Using rSCAN in GPAW, the minimum direct gaps were calculated for 10 crystals that contain iodine, and the results are tabulated below. The crystal structures had been relaxed beforehand with PBE. The mean atomic mass column follows directly from each formula and was not calculated.

| crystal | minimum direct gap (eV) | mean atomic mass (u) |
|---|---|---|
| NaSnIBr2 (P4/mmm) | 0.33 | 85.68 |
| CsSnI3 (P4/mbm) | 0.75 | 126.46 |
| Cs2SnPbI6 (P4/m) | 1.22 | 135.31 |
| Tl2SnPbICl5 (Pmmm) | 1.22 | 103.88 |
| Tl2SnPbI6 (P4/m) | 1.27 | 149.61 |
| CuI (zinc blende) | 1.52 | 95.22 |
| CsPbI3 (P4/mbm) | 1.84 | 144.16 |
| BaI2 (Pnma) | 3.92 | 130.38 |
| K2IBr (P4/mmm) | 3.95 | 71.25 |
| CsRb3I2Br2 (I4/mmm) | 4.32 | 100.37 |

CsRb3I2Br2 has the largest minimum direct gap (4.32 eV), while NaSnIBr2 has the smallest minimum direct gap (0.33 eV). No clear link between the minimum direct gap and the mean atomic mass appears in these data. The mean minimum direct gap is 0.96 eV over the 5 crystals that contain tin and 3.11 eV over the remainder. BaI2 and K2IBr have nearly the same minimum direct gap (3.92 eV and 3.95 eV) but clearly different mean atomic mass: 130.38 u against 71.25 u.